Volume per atom and density of crystals that contain aluminium: calculated values

The table lists the volume per atom and density of 9 crystals that contain aluminium, as calculated at the PBEsol level with VASP. The mean atomic mass was determined from the formula of each crystal, not from the calculations.

```
crystal	structure	volume per atom (Å³)	mean atomic mass (u)	density (g/cm³)
Al3In2Sb5	R3m	31.354	92	4.869
ZnAl4CdO8	Amm2	9.102	30	5.391
Al8Si3C3	Cm	14.860	24	2.683
AlGaRu4O8	F-43m	10.557	45	7.067
Al4Ni3Cu	Cmmm	11.995	43	6.014
Al2Ni2Cu	P3m1	12.998	47	6.002
Al4NiIr2Ru	Cmmm	12.928	82	10.470
Al7Ga	Cmmm	16.280	32	3.297
AlPS4	I-4	21.921	31	2.351
```

The largest volume per atom in the table is found for Al3In2Sb5 (31.354 Å³), and the smallest for ZnAl4CdO8 (9.102 Å³). The volume per atom and the density are found to change in opposite directions in most cases.

Not every pair fits. For Al4NiIr2Ru the volume per atom is 12.928 Å³ and the density is 10.470 g/cm³. For ZnAl4CdO8 they are 9.102 Å³ and 5.391 g/cm³. The density of Al4NiIr2Ru is higher, although its volume per atom is larger. The higher density of Al4NiIr2Ru compared with ZnAl4CdO8 is obtained despite its larger volume per atom. The reason is the mean atomic mass, which is 82 u for Al4NiIr2Ru and 30 u for ZnAl4CdO8. Density being mean atomic mass over volume per atom, the difference in mass decides the result. For Al3In2Sb5 relative to Al8Si3C3, too, the tendency is not observed. With 31.354 Å³ against 14.860 Å³, the volume per atom of Al3In2Sb5 is larger, whereas its density of 4.869 g/cm³ is higher than the value of 2.683 g/cm³ found for Al8Si3C3. Although a larger volume per atom is found for Al3In2Sb5 than for Al8Si3C3, Al3In2Sb5 is the denser of the two. This is explained by the heavier atoms of Al3In2Sb5: the mean atomic mass is 92 u for Al3In2Sb5 against 24 u for Al8Si3C3. As density is the mean atomic mass divided by the volume per atom, the heavier atoms outweigh the larger volume.

Such calculations leave open whether all of these crystals can be produced, and some of them exist only on paper.